Films with (0001) faces: calculated ionisation energy and electron affinity

The following table contains calculated ionisation energy and electron affinity for 8 films with (0001) faces. All calculations used PBE and were run in GPAW. Prior to these calculations, the geometries were optimised with LDA.

```
crystal           crystal structure                    film  ionisation energy (eV)  electron affinity (eV)
Si15As2N18(0001)                  –  7 Å, As at the surface                   5.319                     4.1
GaP(0001)                      R-3m                   6.3 Å                   4.619                     3.0
NaLiNb2O6(0001)                   –  9 Å, Na at the surface                   4.810                     0.7
GeO2(0001)                   P3_121                   7.5 Å                   8.149                     5.1
Si3N4(0001)                       –   7 Å, N at the surface                   5.709                     3.8
Si15Sb2N18(0001)                  –  7 Å, Sb at the surface                   5.221                     3.6
KLiNb2O6(0001)                    –   9 Å, K at the surface                   3.306                     0.5
Te(0001)                     P3_121                  17.9 Å                   5.049                     5.0
```

GeO2(0001) shows the largest electron affinity of all entries, 5.1 eV. At the other end of the range lies KLiNb2O6(0001), with 0.5 eV. On the whole, the ionisation energy tends to be higher where the electron affinity is larger. Te(0001) and Si3N4(0001) depart from this trend: Te(0001) has the larger electron affinity (5.0 eV against 3.8 eV), yet its ionisation energy is lower (5.049 eV against 5.709 eV). Taking the 3 entries that contain oxygen separately, we obtain a mean electron affinity of 2.1 eV, against 3.9 eV for the rest of the table.